### Overview of the calculated densities of states near the Fermi level of crystals of space group P3m1

For 10 crystals of space group P3m1, the densities of states near the Fermi level were calculated with LDA using Quantum ESPRESSO, and the results are given in the table. The geometries used here had been obtained beforehand by relaxation with PBE+D3(BJ). The mean atomic mass listed in the table is obtained from the formula alone, not from the calculations.

| crystal | DOS within 0.2 eV of the Fermi level (states/eV per atom) | mean atomic mass (u) |
|---|---|---|
| VReSe2S2 | 0.8 | 76.5 |
| HfSnTeSe3 | 0.1 | 110.3 |
| Re2TeSe3 | 0.9 | 122.8 |
| Hf2TeSe3 | 0.2 | 120.2 |
| Sn2TeSe2S | 0.5 | 92.5 |
| TaWTeSe3 | 0.5 | 121.6 |
| AlGaB2N4 | 0.3 | 21.8 |
| Nb2SeS3 | 0.9 | 60.2 |
| TiTeS | 0.4 | 69.2 |
| Pd2Te2SeS | 0.4 | 96.5 |

When the crystals are compared by density of states near the Fermi level, no consistent pattern in the mean atomic mass emerges.